This table holds calculated values of elastic constant C11, lattice parameter a, elastic constant C44 and maximum zone-centre phonon frequency without LO shift for 7 crystals with the Heusler structure. The calculations used SevenNet-0 and were run in SevenNet.

```
crystal  C11 (GPa)   a (Å)  C44 (GPa)  max. phonon at Γ, no LO shift (cm⁻¹)
TaW2Mo      313.83  6.4226         31                                 130.3
HfNi2Sb     152.06  6.2757         22                                 147.1
TaNbW2      309.76  6.4892         23                                 153.0
FePt2Ir     210.01  6.1635        102                                 164.1
ScZn2Ru      90.86  6.3049         18                                 195.7
Mn2FeIr     222.65  5.9201         70                                 206.5
CoNi2Rh     181.29  5.7428        124                                 237.3
```

The maximum zone-centre phonon frequency without LO shift spans from 130.3 cm⁻¹ for TaW2Mo to 237.3 cm⁻¹ for CoNi2Rh. As the lattice parameter a grows, the maximum zone-centre phonon frequency without LO shift tends to fall, though not in every case. An exception appears between TaNbW2 (lattice parameter a 6.4892 Å, maximum zone-centre phonon frequency without LO shift 153.0 cm⁻¹) and TaW2Mo (lattice parameter a 6.4226 Å, maximum zone-centre phonon frequency without LO shift 130.3 cm⁻¹). The lattice parameter a is larger for TaNbW2, but its maximum zone-centre phonon frequency without LO shift is higher. HfNi2Sb and ScZn2Ru nearly match in lattice parameter a (6.2757 Å and 6.3049 Å). In maximum zone-centre phonon frequency without LO shift they are clearly apart, with 147.1 cm⁻¹ for HfNi2Sb and 195.7 cm⁻¹ for ScZn2Ru.